## Effective hole mass, minimum direct gap, effective electron mass and maximum zone-centre phonon frequency without LO shift, calculated for crystals of three elements

For 10 crystals of three elements, effective hole mass, minimum direct gap, effective electron mass and maximum zone-centre phonon frequency without LO shift were calculated with rVV10 in the unnamed plane-wave code, and the table gives the results.

| crystal | structure | hole mass (mₑ) | minimum direct gap (eV) | electron mass (mₑ) | max. phonon at Γ, no LO shift (cm⁻¹) |
|---|---|---|---|---|---|
| ZnPb2F6 | I4/mmm | 1.191 | 4.0 | 0.83 | 475.00 |
| ZnMoO4 | C2/c | 1.420 | 2.6 | 3.54 | 847.84 |
| TeH8C13 | P2/c | 2.297 | 2.1 | 5.18 | 3110.30 |
| CaSnO2 | P4mm | 1.206 | 1.8 | 0.41 | 447.82 |
| ZnPb2Br6 | I4/mmm | 1.022 | 1.8 | 0.30 | 189.30 |
| Mo2SeS3 | P3m1 | 0.841 | 1.1 | 0.68 | 377.08 |
| MgSnS2 | P4/nmm | 1.198 | 1.0 | 0.52 | 373.58 |
| Sn2SeS | Pmn2_1 | 0.297 | 1.0 | 0.19 | 241.99 |
| GeSnS2 | P4mm | 0.492 | 0.7 | 0.28 | 200.35 |
| AlB5As6 | P-62m | 0.544 | 0.6 | 0.33 | 829.29 |

Crystals with a larger minimum direct gap mostly have a larger effective electron mass as well. ZnPb2Br6 and MgSnS2 go against this tendency. The minimum direct gap of ZnPb2Br6 is 1.8 eV and that of MgSnS2 is 1.0 eV, but the effective electron mass of ZnPb2Br6, 0.30 mₑ, is smaller than that of MgSnS2, 0.52 mₑ. Effective electron mass values of 0.19 mₑ for Sn2SeS and 0.33 mₑ for AlB5As6 give another exception: the effective electron mass of Sn2SeS is smaller, although its minimum direct gap is larger (1.0 eV against 0.6 eV). Split by whether they contain zinc, the crystals give mean minimum direct gaps of 2.8 eV for the 3 that do and 1.2 eV for the others.